Computed minimum optical phonon frequency, formation energy, maximum zone-centre phonon frequency without LO shift and mean nearest-neighbour distance of selected crystals that contain arsenic

The minimum optical phonon frequency, formation energy, maximum zone-centre phonon frequency without LO shift and mean nearest-neighbour distance given here for 9 crystals that contain arsenic are calculated values (MACE-MPA-0, MACE).

| crystal | structure | min. optical phonon at Γ (cm⁻¹) | formation energy (eV/atom) | max. phonon at Γ, no LO shift (cm⁻¹) | mean nearest-neighbour distance (Å) |
|---|---|---|---|---|---|
| TlAs2 | P6/mmm | −83.1 | 0.265 | 83.12 | 3.011 |
| GaIn4Sb3As2 | R3m | 26.1 | −0.160 | 203.31 | 2.718 |
| Ga2BiAs | P3m1 | 39.3 | −0.099 | 215.42 | 2.574 |
| Ga3In2As5 | Imm2 | 45.5 | −0.292 | 238.98 | 2.532 |
| Al7As3P4 | R3m | 47.6 | −0.561 | 437.13 | 2.407 |
| InBiSbAs | R3m | 50.6 | 0.064 | 121.53 | 2.984 |
| LiHgAs3O6 | R3 | 57.1 | −1.215 | 779.60 | 1.845 |
| Ga3AsP2 | P3m1 | 65.6 | −0.401 | 358.66 | 2.397 |
| Al3AsP2 | P3m1 | 83.5 | −0.580 | 430.24 | 2.390 |

The minimum optical phonon frequency tends to decrease as the mean nearest-neighbour distance increases: crystals whose mean nearest-neighbour distance is larger mostly have a lower minimum optical phonon frequency. Although the mean nearest-neighbour distance of InBiSbAs (2.984 Å) is larger than that of Ga2BiAs (2.574 Å), the minimum optical phonon frequency of InBiSbAs (50.6 cm⁻¹) is higher than that of Ga2BiAs (39.3 cm⁻¹). The 3 crystals that contain phosphorus have a mean minimum optical phonon frequency of 65.6 cm⁻¹, compared with 22.6 cm⁻¹ for the others. With 83.5 cm⁻¹, the minimum optical phonon frequency of Al3AsP2 is the highest in the set. With −83.1 cm⁻¹, that of TlAs2 is the lowest. By convention, imaginary frequencies are given here as negative numbers. Where one occurs, the structure is not stable in the form considered. These results do not show that every listed crystal can be prepared. Some of the structures are hypothetical.